For 11 crystals of space group P4/mmm, the table gives the volume per atom, density of states near the Fermi level and formation energy as r2SCAN calculations in VASP yield them. The mean atomic mass in the table follows from the formula and not from the calculations. Some of these crystals exist only on paper, and calculations of this kind do not show whether all of them can be made.

```
crystal     volume per atom (Å³)  mean atomic mass (u)  DOS within 0.2 eV of the Fermi level (states/eV per atom)  formation energy (eV/atom)
Ca2TaSnO6                  13.02                    48                                                       0.39                      −2.637
Y2GaInAs4                  23.61                    83                                                       0.39                      −0.832
NbMoCN                     10.60                    54                                                       0.54                      −0.508
Cd4Te3Se                   27.04                   114                                                       0.33                      −0.437
CdGeSe2                    22.64                    86                                                       0.07                      −0.390
TiNiSi4                    14.55                    36                                                       0.35                      −0.365
TiNbAl5W                   15.76                    57                                                       0.44                      −0.272
LiLa2MgAg4                 23.54                    93                                                       0.73                      −0.221
CaGe2Sn                    22.26                    76                                                       0.41                      −0.206
Ta6PtRh                    17.19                   173                                                       0.75                      −0.181
CuPbSe2                    23.22                   107                                                       0.58                      −0.152
```

Of all entries, Cd4Te3Se shows the largest volume per atom (27.04 Å³), while NbMoCN shows the smallest (10.60 Å³). As a rule, the crystals with the higher mean atomic mass also show the larger volume per atom. Compare Ta6PtRh with Y2GaInAs4: the mean atomic mass of Ta6PtRh, 173 u, exceeds that of Y2GaInAs4, 83 u, yet the volume per atom of Ta6PtRh, 17.19 Å³, is smaller than the 23.61 Å³ of Y2GaInAs4.